### The band gaps of crystals that contain scandium from calculation

I ran RPBE calculations in GPAW for 16 crystals that contain scandium, and the table gives their band gaps. The crystal structures used here had been relaxed beforehand with PBE. I did not calculate the mean atomic mass. It comes directly from the chemical formula.

| crystal | structure | band gap (eV) | mean atomic mass (u) |
|---|---|---|---|
| YScAl2O6 | R32 | 4.03 | 28 |
| Li2Sc2SiGe3O12 | P1 | 4.03 | 27 |
| La2LuScO6 | Pm | 3.78 | 59 |
| ScInSi2O7 | C2 | 3.64 | 30 |
| Sc3InO6 | Cm | 3.55 | 35 |
| ScInSiGeO7 | P1 | 3.30 | 34 |
| Sc2ZnO4 | spinel | 3.08 | 31 |
| ScGaIn2O6 | R3 | 2.36 | 44 |
| Sr2ScTaO6 | P4/mmm | 1.43 | 50 |
| Sc2InN3 | Immm | 1.22 | 41 |
| YSc2InN4 | Cmmm | 0.86 | 44 |
| YScInN3 | P-3m1 | 0.67 | 48 |
| Sc2InN3 | P-3m1 | 0.59 | 41 |
| ScInN2 | P4/mmm | 0.43 | 47 |
| Sc2Ge3Te3Se3 | C2/m | 0.31 | 84 |
| Sc2GeTe2Se2 | Imm2 | 0.25 | 82 |

For the crystals that contain oxygen, 9 in all, the mean band gap comes to 3.24 eV, against 0.62 eV for the remaining ones. Where the mean atomic mass is higher, the band gap is mostly smaller. La2LuScO6 does not follow this: its mean atomic mass is higher than that of Sc2InN3 (Immm) (59 u against 41 u), yet its band gap is larger (3.78 eV against 1.22 eV). The same kind of exception appears when I compare Sr2ScTaO6 with Sc2InN3 (P-3m1). The mean atomic mass of Sr2ScTaO6 is 50 u and that of Sc2InN3 (P-3m1) is 41 u, so Sr2ScTaO6 has the higher mean atomic mass. Even so, the band gap of Sr2ScTaO6 (1.43 eV) is larger than that of Sc2InN3 (P-3m1) (0.59 eV).